The table below lists the density, lattice parameter a and formation energy of 6 crystals of space group P3m1 that contain tin, all calculated with RPBE in GPAW.

| crystal | density (g/cm³) | a (Å) | formation energy (eV/atom) |
|---|---|---|---|
| MgSnTeSe | 4.0 | 4.9753 | -0.59 |
| InAuPd3Sn | 11.5 | 4.6588 | -0.41 |
| AuPd3SnBi | 12.0 | 4.7150 | -0.26 |
| Si4GeSn | 3.5 | 4.0682 | 0.10 |
| Si5Sn | 3.1 | 4.0282 | 0.11 |
| Si3Sn | 3.4 | 4.0854 | 0.15 |

In most cases, a crystal whose density is higher also has a larger lattice parameter a. Compared with MgSnTeSe, InAuPd3Sn has the higher density (11.5 g/cm³ against 4.0 g/cm³), yet its lattice parameter a of 4.6588 Å is smaller than the 4.9753 Å of MgSnTeSe. If we pick out the 3 crystals that contain silicon, their average lattice parameter a is 4.0606 Å. For the others, it is 4.7830 Å. The lattice parameter a ranges from 4.0282 Å for Si5Sn up to 4.9753 Å for MgSnTeSe.